Effective electron mass and minimum direct gap of crystals that contain germanium, calculated values

The following table gives effective electron mass and minimum direct gap for 10 crystals that contain germanium. The values were obtained from optB88-vdW calculations performed with VASP 6.6.1. Prior to these calculations, all structures were relaxed using r2SCAN.

| crystal | structure | electron mass (mₑ) | minimum direct gap (eV) |
|---|---|---|---|
| In2SiGeO7 | Cm | 0.308 | 2.57 |
| Ga2SiGeO7 | Cm | 0.341 | 2.93 |
| La2SiGeO7 | Cm | 0.550 | 4.34 |
| Sc2SiGeO7 | Cm | 2.207 | 4.60 |
| Hf4NiPt3Ge4 | R3m | 1.134 | 1.32 |
| Ag2GePbTe4 | Ama2 | 0.610 | 0.65 |
| MgCdGeSnO6 | R3 | 0.239 | 1.76 |
| Si3Ge2SnN8 | Pm | 0.368 | 2.69 |
| Ti4NiPt3Ge4 | R3m | 2.314 | 1.19 |
| Zr4NiPt3Ge4 | R3m | 1.292 | 1.27 |

Among the crystals listed, Ti4NiPt3Ge4 has the largest effective electron mass (2.314 mₑ) and MgCdGeSnO6 the smallest (0.239 mₑ). Within this set, the effective electron mass shows no consistent dependence on the minimum direct gap. Separating the table into the 3 crystals that contain platinum and the rest gives mean values of effective electron mass of 1.580 mₑ and 0.660 mₑ, respectively.